## Computed band gap and effective hole mass for crystals that contain silver

Calculated values of the band gap and effective hole mass for 9 crystals that contain silver are summarized below. The calculations used r2SCAN as implemented in GPAW 26.7.0.

```
crystal                band gap (eV)  hole mass (mₑ)
Cd2Ag4GeSnS8 (Pm)               0.87           0.452
K2TiAg2Te4 (P4_2/mcm)           1.03           0.439
CsKTiAg2Te4 (Pma2)              1.12           0.440
Ag3AsS3 (R3c)                   1.32           0.546
AlGa2Ag3S6 (P31c)               1.49           0.608
Cs2AgAuO2 (Amm2)                1.67           0.636
Mg2GaAgSe2S2 (Pmn2_1)           2.40           0.992
CsKLaAgCl6 (F-43m)              3.97           0.925
Rb2YAgCl6 (Fm-3m)               4.27           0.940
```

Of all entries, Mg2GaAgSe2S2 shows the largest effective hole mass and K2TiAg2Te4 the smallest, at 0.992 mₑ and 0.439 mₑ respectively. As a rule, though not without exceptions, the crystals with the larger effective hole masses also show the larger band gaps. Compared with K2TiAg2Te4, Cd2Ag4GeSnS8 has a larger effective hole mass (0.452 mₑ versus 0.439 mₑ) but a band gap that is smaller (0.87 eV versus 1.03 eV), contrary to the general tendency.